**Films that contain oxygen: band gap and surface energy**

This entry collects calculated values of the band gap and surface energy for 10 films that contain oxygen. All calculations were carried out in GPAW 26.7.0 at the PBE level.

```
crystal         crystal structure    film  band gap (eV)  surface energy (J/m²)
HfWO4(001)                   P2_1  10.4 Å          0.000                    2.1
CdO(110)                rock salt  11.8 Å          0.000                    1.2
FeSbO4(110)                I4_1md   9.4 Å          0.155                    0.7
ZnCdO2(010)                    Cm   8.6 Å          0.748                    0.7
TiO2(100)                P4_2/mnm   4.6 Å          3.210                    0.6
CoPdSeO(11-20)                R3m   4.8 Å          0.000                    0.6
GeO2(0001)                 P3_121  11.5 Å          3.316                    0.4
BiSbO4(010)                  Cmmm  11.2 Å          0.825                    0.4
BaWO4(001)                 I4_1/a  12.9 Å          4.466                    0.3
WPbO4(001)                 I4_1/a  12.3 Å          3.295                    0.2
```

- Among the crystals listed, HfWO4(001) has the highest surface energy, at 2.1 J/m², and WPbO4(001) the lowest, at 0.2 J/m².
- Taken as a whole, the data suggest that a larger band gap is usually accompanied by a lower surface energy.
- The tendency does not hold for FeSbO4(110) and CoPdSeO(11-20). With a band gap of 0.155 eV, FeSbO4(110) exceeds CoPdSeO(11-20) (0.000 eV) in this respect, but its surface energy of 0.7 J/m² is higher than that of CoPdSeO(11-20), which is 0.6 J/m².